## Point defects in crystals that contain lithium, calculated defect formation energy, maximum gap near the Fermi level and outward shift of the neighbours

All values in this table were calculated with PBEsol, using VASP 6.6.1. It covers the defect formation energy, maximum gap near the Fermi level and outward shift of the neighbours of 10 point defects in crystals that contain lithium.

```
crystal    crystal structure                                                               defect  defect formation energy (eV)  max. gap near the Fermi level (eV)  mean outward shift of neighbours (Å)
Li2TaNbO6                R-3                                  Ta-on-Nb antisite, cell of 40 atoms                        −0.620                               2.863                                  0.00
LiNbO3                   R3c                                  Nb-on-Li antisite, cell of 40 atoms                         2.271                               2.642                                 −0.02
Li2PtH4               I4/mmm                                          H vacancy, cell of 27 atoms                         1.549                               0.938                                  0.01
LiNbS2              P6_3/mmc                                          S vacancy, cell of 31 atoms                         3.888                               0.415                                 −0.01
LiNO3                   R-3c                                         Li vacancy, cell of 39 atoms                         5.135                               3.041                                  0.10
LiH2N                    I-4                            H vacancy (site 1 of 2), cell of 31 atoms                         2.598                               2.261                                  0.01
NaLiY2O4                P2_1                            O vacancy (site 1 of 4), cell of 31 atoms                         6.557                               2.629                                  0.11
LiLa4AuO8               Cmmm                           La vacancy (site 2 of 2), cell of 27 atoms                        13.284                               1.555                                  0.12
RbLiSe                P4/nmm                                  Li-on-Se antisite, cell of 24 atoms                         5.429                               0.893                                  0.16
LiBr                  I4/mmm  Br vacancy, +2% biaxial strain in the (001) plane, cell of 31 atoms                         4.242                               3.406                                 −0.01
```

The largest outward shift of the neighbours in the table belonged to the Li-on-Se antisite in RbLiSe, at 0.16 Å, and the smallest to the Nb-on-Li antisite in LiNbO3, at −0.02 Å. Crystals with a larger outward shift of the neighbours generally had a higher defect formation energy as well. The trend did not hold for the H vacancy in Li2PtH4 compared with the S vacancy in LiNbS2. Although the H vacancy in Li2PtH4 had the larger outward shift of the neighbours (0.01 Å versus −0.01 Å), its defect formation energy (1.549 eV) was lower than that of the S vacancy in LiNbS2 (3.888 eV). Averaged over the 3 crystals that contain niobium, the outward shift of the neighbours was −0.01 Å. For the rest it was 0.07 Å. The defects were treated as neutral. Energies were referenced to exchange of atoms with the pure elements.